### Longitudinal speed of sound, maximum zone-centre phonon frequency without LO shift and band gap of crystals of three elements from calculation

The following table gives calculated values of longitudinal speed of sound, maximum zone-centre phonon frequency without LO shift and band gap for 8 crystals of three elements. The calculations were carried out in SIESTA at the LDA level. The mean atomic mass in the table is not a result of the calculations but follows directly from the chemical formula.

\begin{tabular}{lrrrrr}
\hline
crystal & structure & longitudinal speed of sound (km/s) & max. phonon at Γ, no LO shift (cm⁻¹) & mean atomic mass (u) & band gap (eV) \\
\hline
CuAg2Sn & Pmm2 & 4.1 & 199.65 & 99.50 & 0.0 \\
Pd2NCl & P-4m2 & 4.6 & 741.39 & 65.57 & 0.0 \\
CuPdO2 & R-3m & 5.9 & 638.58 & 50.49 & 0.0 \\
TiNbMo2 & C2/m & 5.9 & 267.70 & 83.17 & 0.0 \\
Mn2FeSb & F-43m & 6.0 & 257.29 & 71.87 & 0.0 \\
HfTiB2 & P2\_1/m & 7.2 & 739.71 & 61.99 & 0.0 \\
SrNbO3 & cubic perovskite & 7.5 & 662.31 & 45.70 & 0.0 \\
Al2PN & P3m1 & 8.3 & 650.66 & 24.74 & 0.0 \\
\hline
\end{tabular}

Crystals with a higher longitudinal speed of sound tend to have a lower mean atomic mass, although the trend is not strict. One pair that departs from this trend is TiNbMo2 and Pd2NCl. Although the longitudinal speed of sound of TiNbMo2 is higher (5.9 km/s compared with 4.6 km/s), its mean atomic mass of 83.17 u is higher than the 65.57 u found for Pd2NCl. The calculated longitudinal speed of sound reaches its largest value for Al2PN, namely 8.3 km/s, and its smallest for CuAg2Sn, namely 4.1 km/s.